## Computed density of states near the Fermi level, work function and mean nearest-neighbour distance of selected films that contain vanadium

The table lists the density of states near the Fermi level, work function and mean nearest-neighbour distance of 8 films that contain vanadium, calculated with PBEsol in the unnamed code.

```
crystal           crystal structure                    film  DOS within 0.2 eV of the Fermi level (states/eV per atom)  work function (eV)  mean nearest-neighbour distance (Å)
Hf5V2B14(10-11)                   –  15 Å, V at the surface                                                      0.212               4.895                                 1.99
Ta2VC3(100)                    Immm                   9.2 Å                                                      0.489               4.216                                 2.09
TaVO4(010)                     Cmmm                  10.0 Å                                                      0.538               4.742                                 1.94
Ta2Nb3VC3(11-20)                  –   9 Å, V at the surface                                                      0.611               3.563                                 2.09
ScVSi4(110)                       –  8 Å, Sc at the surface                                                      0.662               3.904                                 2.47
V2CoRuGe2(100)               Pmn2_1                   7.6 Å                                                      0.905               4.669                                 2.30
V3Cu2(001)                   I4/mmm                  13.7 Å                                                      0.924               4.655                                 2.52
V2In(110)                    I4/mmm                  11.2 Å                                                      1.035               4.555                                 2.50
```

V3Cu2(001) has the largest mean nearest-neighbour distance in the table (2.52 Å), and TaVO4(010) has the smallest mean nearest-neighbour distance (1.94 Å). Crystals with a higher density of states near the Fermi level tend to have a larger mean nearest-neighbour distance. For TaVO4(010) and Hf5V2B14(10-11) the trend does not hold: TaVO4(010) has the higher density of states near the Fermi level (0.538 states/eV per atom, 0.212 states/eV per atom for Hf5V2B14(10-11)), and its mean nearest-neighbour distance of 1.94 Å is smaller than the 1.99 Å of Hf5V2B14(10-11).